Using the unnamed code and PBEsol, we obtained the elastic constant C33, band gap and Poisson's ratio of 6 crystals that contain calcium, listed in the table that follows.

```
crystal           C33 (GPa)  band gap (eV)  Poisson's ratio
CaWS4 (I4_1/a)        48.78          0.787            0.358
CaMgBiF (P4/nmm)      66.45          0.638            0.289
CaCuN (P6_3/mmc)     150.16          0.000            0.290
CaPd5Se (P4/mmm)     188.89          0.000            0.348
Ca3ZnO4 (P4/mmm)     236.71          2.424            0.238
Ca2MgO3 (P-3m1)      252.13          3.952            0.234
```

At the top end of the elastic constant C33 values sits Ca2MgO3 with 252.13 GPa. At the bottom end is CaWS4 with 48.78 GPa. As a rule, though not a strict one, the elastic constant C33 decreases as the Poisson's ratio increases. CaPd5Se and CaMgBiF run against this pattern. CaPd5Se has the higher Poisson's ratio (0.348 vs. 0.289), and still its elastic constant C33, 188.89 GPa, is higher than the 66.45 GPa found for CaMgBiF. CaMgBiF (0.289) and CaCuN (0.290) match closely in Poisson's ratio. Their elastic constant C33, however, is 66.45 GPa and 150.16 GPa, respectively.